For 9 crystals that contain gold we calculated the volume per atom, formation energy and density with PBE in GPAW, and the results are gathered in the table below. The mean atomic mass is included for reference and is fixed by the formula, not by any calculation.

| crystal | volume per atom (Å³) | formation energy (eV/atom) | density (g/cm³) | mean atomic mass (u) |
|---|---|---|---|---|
| Cu3Au7 (C2) | 16.7 | 0.01 | 15.641 | 156.9 |
| InAuSe (Cmme) | 34.7 | -0.05 | 6.240 | 130.3 |
| In2Au (R3m) | 24.9 | -0.10 | 9.480 | 142.2 |
| Zn2CuAu (Heusler) | 14.8 | -0.15 | 11.011 | 97.8 |
| CuAuCl2 (P3m1) | 22.5 | -0.17 | 6.117 | 82.9 |
| Cu2AuPdSn4 (Pmm2) | 20.9 | -0.17 | 9.006 | 113.2 |
| Zn3Ni3AuPt (P-4m2) | 13.4 | -0.21 | 11.838 | 95.5 |
| GaAuAsCl (I2_12_12_1) | 28.1 | -0.33 | 5.572 | 94.3 |
| CsAuI3 (I4/mmm) | 44.8 | -0.86 | 5.263 | 142.1 |

Of all the crystals in the table, CsAuI3 has the largest volume per atom at 44.8 Å³, while Zn3Ni3AuPt has the smallest at 13.4 Å³. As a rule of thumb for this table, a higher density goes along with a smaller volume per atom, though not in every case. The tendency does not hold for Cu3Au7 and Zn2CuAu. Although the density of Cu3Au7 is higher (15.641 g/cm³ against 11.011 g/cm³), its volume per atom is larger than that of Zn2CuAu (16.7 Å³ against 14.8 Å³). Density is the mean atomic mass divided by the volume per atom, so the higher density of Cu3Au7 compared with Zn2CuAu, despite its larger volume per atom, comes down to heavier atoms: 156.9 u on average for Cu3Au7 against 97.8 u for Zn2CuAu.